For 11 cadmium-doped crystals, the table gives the distance to the site's neighbours, change in volume per atom and maximum gap near the Fermi level as calculated with r2SCAN+D3(BJ)-ATM in the unnamed code.

| crystal | crystal structure | defect | mean distance to neighbours (Å) | change in volume (%) | max. gap near the Fermi level (eV) |
|---|---|---|---|---|---|
| AlCuSe2 | I-42d | Cd-doped, cell of 40 atoms | 2.65 | 2.65 | 1.360 |
| AlGaInP3 | C222_1 | Cd-doped, cell of 24 atoms | 2.52 | 1.72 | 1.755 |
| ZnAl2O4 | spinel | Cd-doped, cell of 56 atoms | 2.08 | 1.43 | 4.582 |
| ZnGa2O4 | spinel | Cd-doped, cell of 56 atoms | 2.11 | 1.32 | 3.130 |
| KZn2BBr2O3 | R32 | Cd-doped, cell of 63 atoms | 2.16 | 1.03 | 4.166 |
| Al2GaInAsP3 | Cm | Cd-doped, cell of 48 atoms | 2.54 | 0.78 | 1.532 |
| Sc4In3N7 | C2/m | Cd-doped, cell of 28 atoms | 2.38 | 0.43 | 1.679 |
| Sc3InN4 | P4/mmm | Cd-doped, cell of 32 atoms | 2.34 | 0.30 | 0.289 |
| Cu2ZnSnS4 | I-4 | Cd-doped, cell of 32 atoms | 2.49 | -0.07 | 0.554 |
| CaGa2O4 | spinel | Cd-doped, cell of 28 atoms | 2.13 | -0.63 | 3.161 |
| InSe | R3m | Cd-doped, cell of 28 atoms | 2.69 | -0.80 | 0.625 |

Where the maximum gap near the Fermi level is larger, the distance to the site's neighbours is mostly smaller. Cd-doped Al2GaInAsP3 runs against this tendency: its maximum gap near the Fermi level is larger than that of Cd-doped Sc3InN4 (1.532 eV vs. 0.289 eV), but its distance to the site's neighbours is larger (2.54 Å vs. 2.34 Å). Cd-doped AlCuSe2 and Cd-doped Cu2ZnSnS4 also run counter to the trend, with maximum gap near the Fermi level values of 1.360 eV and 0.554 eV but distance to the site's neighbours values of 2.65 Å and 2.49 Å, respectively, i.e., a larger maximum gap near the Fermi level but a larger distance to the site's neighbours for Cd-doped AlCuSe2. The mean distance to the site's neighbours is 2.12 Å for the 4 crystals that contain oxygen and 2.52 Å for the others.